Computed values for point defects in crystals that contain nitrogen: outward shift of the neighbours, defect formation energy, density of states near the Fermi level and maximum shift of a host atom

This table lists the outward shift of the neighbours, defect formation energy, density of states near the Fermi level and maximum shift of a host atom of 11 point defects in crystals that contain nitrogen. All values were calculated with PBEsol in VASP.

```
crystal    crystal structure                                                                defect  mean outward shift of neighbours (Å)  defect formation energy (eV)  DOS within 0.4 eV of the Fermi level (states/eV per atom)  max. shift of a host atom (Å)
Ta3CN2                  Pmm2                            Ta vacancy (site 3 of 4), cell of 23 atoms                                  0.12                         6.560                                                        0.3                           0.20
HfTi2N3               I4/mmm                                          Hf vacancy, cell of 29 atoms                                  0.08                         3.527                                                        0.3                           0.13
TaNb5C2N4                 Cm                            Nb vacancy (site 5 of 5), cell of 23 atoms                                  0.07                         3.693                                                        0.3                           0.12
TaMoCN                 P-6m2                                           C vacancy, cell of 31 atoms                                  0.06                         1.489                                                        0.4                           0.12
TiN                NiAs type                                          Ti vacancy, cell of 47 atoms                                  0.06                         1.057                                                        0.4                           0.06
HfNbCN                P4/mmm  N vacancy, +1.5% biaxial strain in the (001) plane, cell of 31 atoms                                  0.05                         3.361                                                        0.4                           0.07
ZrHf2CN2               P-3m1                                           N vacancy, cell of 23 atoms                                  0.05                         3.484                                                        0.3                           0.05
HfTiVN3                 P3m1                                          Hf vacancy, cell of 23 atoms                                  0.03                         2.355                                                        0.4                           0.19
ZrHf6InN8              Fm-3m                            N vacancy (next to 6 Hf), cell of 31 atoms                                  0.03                         3.586                                                        0.3                           0.04
ZrHfN2                P4/nmm                                   Zr-on-Hf antisite, cell of 32 atoms                                  0.03                         0.000                                                        0.3                           0.04
TaNbN2                  Pmm2                     Nb-on-Ta antisite (site 2 of 2), cell of 24 atoms                                  0.01                        -0.037                                                        0.1                           0.01
```

- A rough rule holds in this set. A larger maximum shift of a host atom tends to come with a larger outward shift of the neighbours. Treat it as a tendency only.
- The trend does not hold for every pair. Compare the Hf vacancy in HfTiVN3 with the Ti vacancy in TiN. The maximum shift of a host atom of the Hf vacancy in HfTiVN3 is 0.19 Å, that of the Ti vacancy in TiN is 0.06 Å. But the outward shift of the neighbours of the Hf vacancy in HfTiVN3 is smaller, at 0.03 Å against 0.06 Å.
- Start with the extremes. The Ta vacancy in Ta3CN2 has the largest outward shift of the neighbours in the table, at 0.12 Å. The Nb-on-Ta antisite in TaNbN2 has the smallest, at 0.01 Å.

Each defect is neutral. The energy counts atoms as taken from or given to the pure elements.